**Density of states near the Fermi level, lattice parameter a and density across crystals of the CdI2 type**

Take 6 crystals of the CdI2 type. Their density of states near the Fermi level, lattice parameter a and density were worked out with AM05 in VASP 6.6.1, and that is what the table shows. Unlike the other columns, the mean atomic mass follows from the formula alone.

| crystal | DOS within 0.2 eV of the Fermi level (states/eV per atom) | a (Å) | mean atomic mass (u) | density (g/cm³) |
|---|---|---|---|---|
| Mo2C | 0.467 | 3.0227 | 68.0 | 9.27 |
| Al2Au | 0.253 | 3.0481 | 83.6 | 8.40 |
| Ga2Au | 0.289 | 3.1287 | 112.1 | 10.92 |
| TaMo2 | 0.500 | 4.4580 | 124.3 | 12.97 |
| In2Au | 0.348 | 3.4986 | 142.2 | 10.49 |
| TaRe2 | 0.758 | 4.4031 | 184.5 | 19.91 |

TaMo2 comes out with the largest lattice parameter a in the table, 4.4580 Å, while Mo2C has the smallest, 3.0227 Å. There is a tendency here: where the lattice parameter a is larger, the density is usually higher too. An exception is Al2Au: its lattice parameter a is larger than that of Mo2C (3.0481 Å against 3.0227 Å), yet its density is lower (8.40 g/cm³ against 9.27 g/cm³). The 3 crystals that contain gold have a mean lattice parameter a of 3.2251 Å, while the others average 3.9613 Å.